Using SevenNet with SevenNet-l3i5+D3(BJ), we calculated the mean nearest-neighbour distance and surface energy of 10 films that contain antimony. The table summarizes the values.

```
crystal            crystal structure    film  mean nearest-neighbour distance (Å)  surface energy (J/m²)
AlSb(110)                zinc blende  13.1 Å                                2.650                   0.68
InSb(10-10)                 wurtzite  11.8 Å                                2.826                   0.44
LuScNi2Sb2(11-20)                R3m   6.5 Å                                2.603                   1.66
AlIn2SbAs2(100)                 Imm2   6.4 Å                                2.602                   0.64
RbSbF6(11-20)                    R-3  11.6 Å                                2.042                   0.19
GaInSbAs(100)                   Pmm2  10.9 Å                                2.586                   0.56
KSbO3(10-11)                     R-3   9.1 Å                                2.098                   0.89
Sb4Te3Se3(010)                  C2/m   4.2 Å                                2.678                   0.35
In3SbAs2(11-20)                 P3m1   8.8 Å                                2.689                   0.52
Sr2Ca2BiSbO(100)                I4mm  11.9 Å                                2.770                   0.85
```

The largest mean nearest-neighbour distance in the table belongs to InSb(10-10) (2.826 Å), and the smallest belongs to RbSbF6(11-20) (2.042 Å). The surface energy does not follow the mean nearest-neighbour distance in any clear way across this set. Two crystals with nearly equal mean nearest-neighbour distance are LuScNi2Sb2(11-20) (2.603 Å) and AlIn2SbAs2(100) (2.602 Å). Their surface energy still differs clearly: 1.66 J/m² for LuScNi2Sb2(11-20), 0.64 J/m² for AlIn2SbAs2(100).